# Density of states near the Fermi level, work function and mean nearest-neighbour distance of films with (001) faces

We look at the density of states near the Fermi level, work function and mean nearest-neighbour distance of 7 films with (001) faces. The numbers are calculated, not measured. The method is optB86b-vdW, and the program is VASP.

| crystal | crystal structure | film | DOS within 0.2 eV of the Fermi level (states/eV per atom) | work function (eV) | mean nearest-neighbour distance (Å) |
|---|---|---|---|---|---|
| CrB(001) | – | 9 Å, Cr at the surface | 0.8 | 4.95 | 1.94 |
| NbCr2B3(001) | – | 9 Å, Nb at the surface | 0.7 | 4.02 | 1.96 |
| Cd(001) | – | 11 Å, Cd at the surface | 0.4 | 4.28 | 3.14 |
| Cr2WB3(001) | – | 9 Å, W at the surface | 0.8 | 4.63 | 1.97 |
| Cd3Ag2(001) | – | 11 Å, Ag at the surface | 0.3 | 4.15 | 2.91 |
| WSi2(001) | I4/mmm | 7.8 Å | 0.6 | 4.72 | 2.57 |
| Cr2MoB3(001) | – | 9 Å, Mo at the surface | 0.8 | 4.47 | 1.97 |

Look at the mean nearest-neighbour distance and the density of states near the Fermi level side by side. Where the mean nearest-neighbour distance is larger, the density of states near the Fermi level is mostly lower. An exception appears with Cr2WB3(001) and NbCr2B3(001). Of the two, Cr2WB3(001) has the larger mean nearest-neighbour distance: 1.97 Å versus 1.96 Å. Its density of states near the Fermi level, however, is higher: 0.8 states/eV per atom versus 0.7 states/eV per atom. Consider the 4 crystals that contain boron. Their density of states near the Fermi level averages 0.8 states/eV per atom. For all other crystals, the average is 0.4 states/eV per atom.